Computed values of electron affinity, mean nearest-neighbour distance and band gap for films with (11-20) faces

For 7 films with (11-20) faces, the electron affinity, mean nearest-neighbour distance and band gap were obtained from r2SCAN calculations carried out with the unnamed code, and the results are collected in the following table.

| crystal | crystal structure | film | electron affinity (eV) | mean nearest-neighbour distance (Å) | band gap (eV) |
|---|---|---|---|---|---|
| ZnCdSe2(11-20) | R3m | 10.3 Å | 4.03 | 2.47 | 1.91 |
| MgS2(11-20) | R-3m | 21.9 Å | 3.93 | 2.24 | 1.39 |
| HgZnTe2(11-20) | R3m | 8.9 Å | 3.90 | 2.66 | 1.42 |
| CdS(11-20) | wurtzite | 4.2 Å | 3.66 | 2.46 | 2.75 |
| Sn2SeS(11-20) | R-3m | 8.4 Å | 3.63 | 2.67 | 1.10 |
| GaIn4P5(11-20) | R3m | 4.1 Å | 3.55 | 2.43 | 2.13 |
| CaCu2S2(11-20) | P-3m1 | 3.8 Å | 2.34 | 2.32 | 1.75 |

The values of the mean nearest-neighbour distance and the band gap vary independently of each other in this table, as far as can be seen. The mean nearest-neighbour distance is largest for Sn2SeS(11-20), with 2.67 Å, and smallest for MgS2(11-20), with 2.24 Å. For ZnCdSe2(11-20) the mean nearest-neighbour distance is 2.47 Å and for CdS(11-20) it is 2.46 Å, nearly the same value, but the band gap is 1.91 eV for the former and 2.75 eV for the latter.